# Table of lattice parameter a and effective electron mass: crystals of space group F-43m

Here you will find 11 crystals of space group F-43m together with their lattice parameter a and effective electron mass. Every value comes from a vdW-DF-cx calculation run in SIESTA.

```
crystal,a (Å),electron mass (mₑ)
Sc4ZnCdO8,8.87,0.4
ZnGa4CdO8,8.57,0.2
Zn4SiSnO8,8.47,0.2
Mg4SiSnO8,8.44,0.3
ZnAl4CdO8,8.30,0.3
BaSrHfTiO6,8.08,0.6
RbLaMgMoO6,7.95,1.0
NaLaMgMoO6,7.84,1.0
LiZrAlPd,6.34,0.9
LiHfAlPd,6.30,0.9
LiTiAlPd,6.13,1.9
```

As a rule of thumb for this set, the larger the effective electron mass, the smaller the lattice parameter a, with some exceptions. One exception is Sc4ZnCdO8. Its effective electron mass is larger than that of Zn4SiSnO8 (0.4 mₑ against 0.2 mₑ), yet its lattice parameter a is larger (8.87 Å against 8.47 Å). RbLaMgMoO6 and LiZrAlPd also go against the tendency: RbLaMgMoO6 has the larger effective electron mass of the two (1.0 mₑ against 0.9 mₑ), yet its lattice parameter a is larger (7.95 Å against 6.34 Å). In the series LiTiAlPd 6.13 Å, LiZrAlPd 6.34 Å, LiHfAlPd 6.30 Å, only one element changes, moving down its group, but the lattice parameter a does not move in one direction throughout. The lattice parameter a spans from 6.13 Å for LiTiAlPd up to 8.87 Å for Sc4ZnCdO8. Of the crystals in the table, 3 contain palladium. Their mean lattice parameter a is 6.26 Å, while the rest average 8.31 Å.